Crystals with the rock-salt structure: lattice parameter a, elastic constant C44 and density

Listed below are 16 crystals with the rock-salt structure with their lattice parameter a, elastic constant C44 and density. The values were calculated in the chgnet package at the CHGNet 0.3.0 level.

| crystal | a (Å) | C44 (GPa) | density (g/cm³) |
|---|---|---|---|
| HfC | 4.650 | 82 | 12.583 |
| LaBi | 6.627 | 4 | 7.938 |
| MoC | 4.379 | 5 | 8.541 |
| YBi | 6.348 | 11 | 7.733 |
| GeSe | 5.666 | 3 | 5.535 |
| TaC | 4.485 | 49 | 14.209 |
| GeC | 4.351 | 130 | 6.824 |
| VC | 4.163 | 37 | 5.795 |
| PbS | 6.011 | 6 | 7.315 |
| GeTe | 6.012 | 4 | 6.120 |
| YSb | 6.216 | 7 | 5.827 |
| LaP | 6.011 | 11 | 5.196 |
| NaH | 4.826 | 10 | 1.418 |
| PbTe | 6.575 | 4 | 7.825 |
| PbSe | 6.218 | 4 | 7.908 |
| TiC | 4.333 | 90 | 4.887 |

Where the elastic constant C44 was higher, the lattice parameter a was usually smaller. One counterexample was YBi, whose elastic constant C44 of 11 GPa was higher than that of GeSe, at 3 GPa. Its lattice parameter a, 6.348 Å, was nevertheless larger than the 5.666 Å found for GeSe. Of the crystals in the table, 6 contain carbon. Their elastic constant C44 averaged 66 GPa, whereas the others averaged 6 GPa.